Surface energy and mean nearest-neighbour distance across films with (11-20) faces

The table below lists surface energy and mean nearest-neighbour distance for 11 films with (11-20) faces. These are calculated values, obtained with PBEsol using the unnamed code.

```
crystal	crystal structure	film	surface energy (J/m²)	mean nearest-neighbour distance (Å)
AmRbO2F2(11-20)	R-3m	8.5 Å	0.36	2.1561
AlInSbAs(11-20)	P3m1	8.6 Å	0.51	2.5376
PdTe(11-20)	NiAs type	8.3 Å	0.62	2.6765
Ga2In2AsN3(11-20)	R3m	8.9 Å	0.79	2.0273
Si2Ge3C(11-20)	P3m1	9.3 Å	0.90	2.1770
Mg2ZnCdO4(11-20)	P3m1	6.7 Å	1.06	1.9390
ThCd2(11-20)	P6/mmm	10.0 Å	1.09	3.0328
HfCu2P2(11-20)	P-3m1	9.4 Å	1.39	2.3279
ZnBe6Ni(11-20)	R-3m	9.2 Å	1.88	2.1893
VMoN2(11-20)	P-6m2	5.6 Å	2.94	1.9871
ZrTiC2(11-20)	R-3m	8.0 Å	3.56	2.1388
```

In this table there is no clear relation between the mean nearest-neighbour distance and the surface energy. AmRbO2F2(11-20) and ZnBe6Ni(11-20) almost match in mean nearest-neighbour distance (2.1561 Å, 2.1893 Å), and still the surface energy separates them clearly (0.36 J/m², 1.88 J/m²).